The following table gives calculated values for the longitudinal speed of sound, Poisson's ratio and mean nearest-neighbour distance of 9 crystals that contain calcium. All values come from SevenNet-l3i5 calculations performed in SevenNet 0.13.0.

```
crystal         structure  longitudinal speed of sound (km/s)  Poisson's ratio  mean nearest-neighbour distance (Å)
CaPb3          Cu3Au type                                 2.2           0.4047                               3.5200
Ca2Hf4ZnSnO12        Immm                                 6.1           0.2915                               2.1343
CaZn4CdO6              Cm                                 5.3           0.3850                               2.0302
BaCaHf2O6            Pmm2                                 5.8           0.2775                               2.1695
Ca2Ge3O8             C2/m                                 6.7           0.3122                               1.9655
SrCaIr2O6            Amm2                                 5.3           0.3186                               2.1117
CaTaNb2O6            Amm2                                 5.4           0.3640                               2.0705
CaLiAlAu            F-43m                                 3.4           0.3814                               2.9110
SrCa2P2             P-3m1                                 5.0           0.2663                               2.9296
```

A larger mean nearest-neighbour distance is usually accompanied by a lower longitudinal speed of sound in this table. An exception is Ca2Hf4ZnSnO12 compared with CaZn4CdO6. Its mean nearest-neighbour distance is larger: 2.1343 Å versus 2.0302 Å. Its longitudinal speed of sound is higher: 6.1 km/s versus 5.3 km/s. The extremes of the mean nearest-neighbour distance in this set are CaPb3, at 3.5200 Å, and Ca2Ge3O8, at 1.9655 Å, the former being the largest and the latter the smallest.